**Mean nearest-neighbour distance and surface energy of films with (001) faces**

I ran 12 films with (001) faces through UPET at the PET-MAD-S 1.6 level. The table gives their mean nearest-neighbour distance and surface energy.

\begin{tabular}{lrrrr}
\hline
crystal & crystal structure & film & mean nearest-neighbour distance (Å) & surface energy (J/m²) \\
\hline
CdSe2O5(001) & C2/c & 13.1 Å & 1.76 & 0.28 \\
BaS(001) & rock salt & 12.9 Å & 3.13 & 0.38 \\
NaVO3(001) & C2/c & 5.5 Å & 1.79 & 0.43 \\
SiP2(001) & Pa-3 & 5.7 Å & 2.22 & 0.50 \\
ScP(001) & rock salt & 5.3 Å & 2.62 & 0.86 \\
MgF2(001) & rutile & 4.5 Å & 1.89 & 1.27 \\
Zr3CN2(001) & I4/mmm & 6.9 Å & 2.26 & 1.37 \\
Cu5Au(001) & P2/m & 6.4 Å & 2.56 & 1.69 \\
TiSi2(001) & Cmcm & 3.6 Å & 2.43 & 1.76 \\
ZrC(001) & rock salt & 14.0 Å & 2.31 & 1.80 \\
LiAlO2(001) & P4\_12\_12 & 7.8 Å & 1.75 & 1.83 \\
WMoC(001) & P2\_1/c & 9.1 Å & 2.07 & 3.29 \\
\hline
\end{tabular}

WMoC(001) has the highest surface energy, at 3.29 J/m². CdSe2O5(001) has the lowest, at 0.28 J/m². In this set, surface energy and mean nearest-neighbour distance look unrelated. The mean nearest-neighbour distance is almost equal for CdSe2O5(001) (1.76 Å) and LiAlO2(001) (1.75 Å). The surface energy is not. It is 0.28 J/m² for CdSe2O5(001) and 1.83 J/m² for LiAlO2(001). I split the table. The 3 crystals that contain carbon average 2.15 J/m² in surface energy. The remaining ones average 1.00 J/m².